### Minimum direct gaps of crystals of three elements

For 10 crystals of three elements, the minimum direct gaps given below were obtained from LDA calculations performed with GPAW 26.7.0. Structural relaxation had been carried out beforehand using PBEsol. Unlike the other columns, the mean atomic mass is determined by the formula alone and is not a result of the calculations.

| crystal | structure | mean atomic mass (u) | minimum direct gap (eV) |
|---|---|---|---|
| Ag5BiS4 | Cmc2_1 | 87.7 | 0.43 |
| Cd4HgS5 | P3m1 | 81.1 | 0.31 |
| BaSnO3 | cubic perovskite | 60.8 | 1.17 |
| AlBiO3 | R32 | 56.8 | 1.17 |
| ZrHfO4 | P2_1/m | 55.6 | 4.09 |
| ZnSnN2 | Pna2_1 | 53.0 | 0.19 |
| LaGaO3 | cubic perovskite | 51.3 | 3.56 |
| TaNbO5 | Pm | 50.6 | 2.43 |
| Al3GaO6 | R-3 | 24.7 | 4.90 |
| Al7GaN8 | Pm | 23.2 | 3.92 |

The largest minimum direct gap in the table is that of Al3GaO6, at 4.90 eV, whereas ZnSnN2, at 0.19 eV, has the smallest. Crystals with a higher mean atomic mass tend to have a smaller minimum direct gap.

Not all crystals follow this pattern. The mean atomic mass is higher for BaSnO3 (60.8 u) than for ZnSnN2 (53.0 u), whereas the minimum direct gap of BaSnO3 (1.17 eV) is larger than that of ZnSnN2 (0.19 eV). The mean minimum direct gap is 4.13 eV for the 3 crystals that contain gallium and 1.40 eV for the rest of the set.